Listed below are the minimum direct gaps of 12 crystals of three elements. The values were calculated with CP2K at the LDA level. The crystal structures were not relaxed in these calculations but taken from a prior relaxation with r2SCAN+D3(BJ). Unlike the other quantities, the mean atomic mass is fixed by the chemical formula and requires no calculation.

| crystal | structure | mean atomic mass (u) | minimum direct gap (eV) |
|---|---|---|---|
| ZnH6C2 | P2_1/c | 10.61 | 4.34 |
| AlB5N6 | P-6m2 | 13.76 | 2.44 |
| ScB7N8 | Cm | 14.54 | 0.95 |
| Al3B5N8 | P-6m2 | 15.44 | 2.77 |
| CdH6C2 | P2_1/c | 15.83 | 3.73 |
| ScHO2 | P2_1/m | 19.49 | 4.15 |
| InB6N7 | Fmm2 | 19.84 | 3.26 |
| Ga3InS4 | P3m1 | 56.53 | 1.06 |
| Sn3Se4S2 | P3m1 | 81.79 | 0.89 |
| In4Se3S | P3m1 | 91.03 | 0.28 |
| Ga3InTe4 | P3m1 | 104.30 | 0.29 |
| Bi3SbTe6 | Pm | 151.43 | 0.28 |

Crystals with a larger minimum direct gap tend to show a lower mean atomic mass. One counterexample is found in ScHO2, whose minimum direct gap is larger than that of AlB5N6 (4.15 eV against 2.44 eV) while its mean atomic mass is higher (19.49 u against 13.76 u). InB6N7 and ScB7N8 do not follow the tendency either. With 3.26 eV against 0.95 eV, the minimum direct gap of InB6N7 is larger, but its mean atomic mass is higher (19.84 u against 14.54 u). A mean minimum direct gap of 4.07 eV is found for the 3 crystals that contain hydrogen, and of 1.36 eV for the others.